**Table of band gaps: crystals of space group P2/c**

For 10 crystals of space group P2/c, band gaps were calculated with HSE06 in VASP 6.6.1, and the table gives the results. Relaxation of the structures was done earlier, with PBEsol. The mean atomic masses are fixed by the formulas and were not calculated.

```
crystal  mean atomic mass (u)  band gap (eV)
LaTaO4                  63.98            5.5
TaAlO4                  45.32            5.2
ZnWS4                   62.91            0.0
NbInO4                  45.29            4.8
ScNbO4                  33.64            5.2
LiGaSeS                 46.92            1.8
ScTaO4                  48.32            5.8
YTaO4                   55.64            5.6
YScAlN3                 33.81            1.4
ZnWSe4                  94.18            0.0
```

For ScTaO4 5.8 eV, YTaO4 5.6 eV, LaTaO4 5.5 eV, which differ only in one element from the same group, the band gap falls steadily. In these data, band gap does not follow mean atomic mass in any clear way. The 6 crystals that contain oxygen have a mean band gap of 5.3 eV, the others one of 0.8 eV. ScNbO4 and YScAlN3 match in mean atomic mass (33.64 u against 33.81 u) but not in band gap (5.2 eV against 1.4 eV).